### Calculated values: defect formation energy, maximum gap near the Fermi level and maximum atomic spin moment of point defects in crystals that contain oxygen

Below are 6 point defects in crystals that contain oxygen with their defect formation energy, maximum gap near the Fermi level and maximum atomic spin moment. The values come from calculations with PBE, run in VASP.

| crystal | crystal structure | defect | defect formation energy (eV) | max. gap near the Fermi level (eV) | max. spin moment of an atom (μB) |
|---|---|---|---|---|---|
| InHO2 | Pmn2_1 | H vacancy, cell of 31 atoms | 2.8 | 1.0 | 0.4 |
| MgZnO2 | P3m1 | Zn vacancy (site 1 of 2), cell of 31 atoms | 5.4 | 1.7 | 0.4 |
| ScAl2InO6 | R3 | In vacancy, cell of 39 atoms | 7.5 | 3.2 | 0.4 |
| Li16Nb2N8O | R-3 | F interstitial, cell of 28 atoms | -2.2 | 3.3 | 0.1 |
| NaLiTaNbO6 | C2 | Na interstitial, cell of 31 atoms | 0.5 | 3.6 | 0.3 |
| Mg2SiGeO6 | R3 | Mg-on-Ge antisite, cell of 40 atoms | 2.3 | 4.3 | 0.2 |

- The maximum gap near the Fermi level ranges from 1.0 eV for the H vacancy in InHO2 to 4.3 eV for the Mg-on-Ge antisite in Mg2SiGeO6.
- The maximum atomic spin moment and the maximum gap near the Fermi level tend to run opposite. A larger maximum atomic spin moment usually comes with a smaller maximum gap near the Fermi level.
- Not every pair fits. For the Na interstitial in NaLiTaNbO6 the maximum atomic spin moment is 0.3 μB, for the F interstitial in Li16Nb2N8O it is 0.1 μB, so the Na interstitial in NaLiTaNbO6 has the larger maximum atomic spin moment. Its maximum gap near the Fermi level, 3.6 eV, is still larger than that of the F interstitial in Li16Nb2N8O, 3.3 eV.